The following table brings together 15 crystals with the rock-salt structure, with density of states near the Fermi level, Debye temperature and Poisson's ratio for each, as calculated with WC in the program SIESTA.

```
crystal  DOS within 0.2 eV of the Fermi level (states/eV per atom)  elastic Debye temperature (K)  Poisson's ratio
NiO                                                            0.7                         464.34           0.3630
HgTe                                                           0.5                         171.54           0.3574
CdTe                                                           0.4                         205.92           0.3311
NbN                                                            0.4                         602.81           0.3219
LaS                                                            0.6                         317.73           0.2902
VN                                                             0.8                         844.97           0.2844
ZrAs                                                           0.5                         382.87           0.2822
ScS                                                            0.5                         520.22           0.2744
HfN                                                            0.3                         503.14           0.2600
TiN                                                            0.4                         943.09           0.2288
NbC                                                            0.4                         769.97           0.2285
TiC                                                            0.2                         947.62           0.2112
ZrC                                                            0.2                         711.28           0.2067
HfC                                                            0.1                         550.50           0.1989
ScN                                                            0.0                         908.29           0.1880
```

The highest density of states near the Fermi level in the table belongs to VN, at 0.8 states/eV per atom, while ScN sits at the other end with 0.0 states/eV per atom. Broadly speaking, a higher density of states near the Fermi level goes hand in hand with a higher Poisson's ratio in this table. Not every crystal follows suit. Although VN exceeds HgTe in density of states near the Fermi level, with 0.8 states/eV per atom against 0.5 states/eV per atom, its Poisson's ratio of 0.2844 is lower than that of HgTe, which is 0.3574. A second exception involves ZrAs and CdTe: ZrAs has the higher density of states near the Fermi level, 0.5 states/eV per atom against 0.4 states/eV per atom, yet its Poisson's ratio is lower, at 0.2822 compared with 0.3311 for CdTe. Averaged over the 4 crystals that contain carbon, the density of states near the Fermi level comes to 0.2 states/eV per atom. The remaining crystals average 0.5 states/eV per atom.